**Calculated density and formation energy for crystals of space group P3m1**

For 10 crystals of space group P3m1 the table gives density and formation energy. The numbers were calculated with PBEsol, run in VASP. No calculation is needed for the mean atomic mass, since the formula fixes it. These results do not settle whether every crystal here can be made. Some of them are only known on paper.

| crystal | mean atomic mass (u) | density (g/cm³) | formation energy (eV/atom) |
|---|---|---|---|
| Pt5Rh2Ru7 | 135 | 16.00 | 0.0167 |
| NiPtGe3 | 94 | 9.74 | -0.1821 |
| LiInTe2 | 94 | 4.89 | -0.5142 |
| Mg4Hg2TeSe5 | 85 | 5.04 | -0.8326 |
| Mg3Pb3SeS5 | 78 | 5.89 | -0.9417 |
| Al2SbAs | 63 | 4.00 | -0.2284 |
| La2YSc3O9 | 43 | 5.52 | -3.4491 |
| MgCdNF | 42 | 4.61 | -0.9710 |
| Al6AsN5 | 26 | 3.46 | -1.1587 |
| Si7C9 | 19 | 3.18 | 0.4561 |

The highest density belongs to Pt5Rh2Ru7, at 16.00 g/cm³, and the lowest density to Si7C9, at 3.18 g/cm³. A higher mean atomic mass usually comes with a higher density here, with some exceptions. LiInTe2 breaks this: its mean atomic mass is higher than that of Mg3Pb3SeS5, 94 u against 78 u, yet its density is lower, 4.89 g/cm³ against 5.89 g/cm³. Why is LiInTe2 less dense than Mg3Pb3SeS5 when its atoms are heavier? Density is mean atomic mass over volume per atom. The volume per atom of LiInTe2 is 32.01 Å³, against 21.94 Å³ for Mg3Pb3SeS5, and that more than cancels the extra mass.